## Crystals of space group F222: lattice parameter b, lattice parameter c, maximum zone-centre phonon frequency without LO shift and Debye temperature

The lattice parameter b, lattice parameter c, maximum zone-centre phonon frequency without LO shift and Debye temperature in the following table were computed in the unnamed plane-wave code with r2SCAN, for 7 crystals of space group F222.

```
crystal     b (Å)   c (Å)  max. phonon at Γ, no LO shift (cm⁻¹)  elastic Debye temperature (K)
ZnCdSb4     11.91  12.284                                   177                         187.59
ZnCdAs4     10.84  11.380                                   261                         252.31
TiTaSi2Ge2   8.50   8.682                                   365                         510.96
HfTiSi2Ge2   8.59   8.850                                   368                         481.81
TiMoSi2Ge2   8.51   8.586                                   375                         552.76
HfTiSi4      8.44   8.703                                   403                         566.37
TiVSi4       8.08   8.415                                   471                         768.18
```

As a rule, a higher Debye temperature goes with a higher maximum zone-centre phonon frequency without LO shift in this table, with some exceptions. This does not hold for TiTaSi2Ge2 and HfTiSi2Ge2. Although TiTaSi2Ge2 has a higher Debye temperature, 510.96 K against 481.81 K, its maximum zone-centre phonon frequency without LO shift of 365 cm⁻¹ is lower than the 368 cm⁻¹ of HfTiSi2Ge2.